### Calculated Fermi velocity and density of states near the Fermi level for crystals of two elements

I ran PBEsol calculations in Quantum ESPRESSO for 11 crystals of two elements, and the table collects their Fermi velocity and density of states near the Fermi level. All structures come from an earlier relaxation with PBE. The mean atomic mass needs no calculation and follows directly from each formula.

```
crystal   structure  mean atomic mass (u)  mean Fermi velocity (×10⁵ m/s)  DOS within 0.2 eV of the Fermi level (states/eV per atom)
GaSb          I-4m2                 95.74                            11.8                                                      0.406
RhGe      CsCl type                 87.77                             3.3                                                      1.194
Ni3Pd         P-6m2                 70.62                             1.9                                                      2.101
TiN       rock salt                 30.94                             7.1                                                      0.420
YSi       CsCl type                 58.50                             4.4                                                      1.047
BaPb           Cmcm                172.26                             3.8                                                      0.432
AgAu           R-3m                152.42                            13.1                                                      0.292
Nb2C      CdI2 type                 65.94                             3.0                                                      0.470
LiCu           R-3m                 35.24                             8.9                                                      0.339
TaRu3    Cu3Au type                121.04                             4.7                                                      1.152
GaSb           Immm                 95.74                            12.1                                                      0.409
```

Crystals with a higher Fermi velocity mostly have a lower density of states near the Fermi level, though not in every case. One case against the trend: for TaRu3 the Fermi velocity is 4.7 ×10⁵ m/s and the density of states near the Fermi level is 1.152 states/eV per atom, for BaPb the Fermi velocity is 3.8 ×10⁵ m/s and the density of states near the Fermi level is 0.432 states/eV per atom. The higher Fermi velocity here comes with the higher density of states near the Fermi level. Of all entries, AgAu has the highest Fermi velocity, at 13.1 ×10⁵ m/s, and Ni3Pd has the lowest, at 1.9 ×10⁵ m/s.